## Results: density of states near the Fermi level and mean nearest-neighbour distance of crystals of space group R-3m

Calculated values of density of states near the Fermi level and mean nearest-neighbour distance are given for 9 crystals of space group R-3m. All calculations were carried out in the unnamed plane-wave code at the HISS level.

| crystal | DOS within 0.2 eV of the Fermi level (states/eV per atom) | mean nearest-neighbour distance (Å) |
|---|---|---|
| InSb | 0.528 | 3.0218 |
| Pd5Pt3 | 1.246 | 2.7501 |
| Y2C | 0.371 | 2.4873 |
| Nb2Fe3Mo | 0.871 | 2.4607 |
| Lu2C | 0.198 | 2.4157 |
| Y3N2 | 0.491 | 2.3891 |
| Lu3N2 | 0.475 | 2.3383 |
| NiAgO2 | 0.269 | 1.9840 |
| CoPtO2 | 0.053 | 1.9090 |

Of the crystals listed, Pd5Pt3 has the highest density of states near the Fermi level, 1.246 states/eV per atom, and CoPtO2 has the lowest density of states near the Fermi level, 0.053 states/eV per atom. The densities of states near the Fermi level roughly follow the mean nearest-neighbour distances, with the higher densities of states near the Fermi level found mostly among the crystals of larger mean nearest-neighbour distance. Compare Y2C and Y3N2: the mean nearest-neighbour distance is larger for Y2C (2.4873 Å against 2.3891 Å), whereas the density of states near the Fermi level of Y2C is lower (0.371 states/eV per atom against 0.491 states/eV per atom). This does not follow the tendency. For Lu2C and Lu3N2, the tendency is not followed either. Lu2C is found to have the larger mean nearest-neighbour distance of the two (2.4157 Å and 2.3383 Å, respectively), whereas the density of states near the Fermi level calculated for Lu2C (0.198 states/eV per atom) is lower than that calculated for Lu3N2 (0.475 states/eV per atom). For Y2C and Nb2Fe3Mo, the mean nearest-neighbour distances agree closely (2.4873 Å and 2.4607 Å), while the density of states near the Fermi level is 0.371 states/eV per atom for the first and 0.871 states/eV per atom for the second.